Calculated Debye temperature and volume per atom of crystals of four elements

The table below lists the Debye temperature and volume per atom of 6 crystals of four elements. All values were calculated with MACE-MPA-0 in MACE.

| crystal | elastic Debye temperature (K) | volume per atom (Å³) |
|---|---|---|
| Y2ScAlO6 (P4/mmm) | 671.3 | 11.634 |
| MgZn3Si4O12 (C2) | 539.4 | 11.625 |
| NdMn6Si3Ge3 (P3m1) | 466.6 | 14.337 |
| ZnCdW2O8 (P2) | 331.5 | 12.492 |
| HfSi2GeO8 (P2_1) | 292.2 | 18.333 |
| TaIrWMo (F-43m) | 208.6 | 16.036 |

Looking at the volume per atom column, the largest value is 18.333 Å³ for HfSi2GeO8 and the smallest is 11.625 Å³ for MgZn3Si4O12. The Debye temperature and the volume per atom tend to move in opposite directions here: a higher Debye temperature usually comes with a smaller volume per atom. Compare Y2ScAlO6 with MgZn3Si4O12. Although Y2ScAlO6 has the higher Debye temperature (671.3 K versus 539.4 K), its volume per atom of 11.634 Å³ is larger than the 11.625 Å³ of MgZn3Si4O12.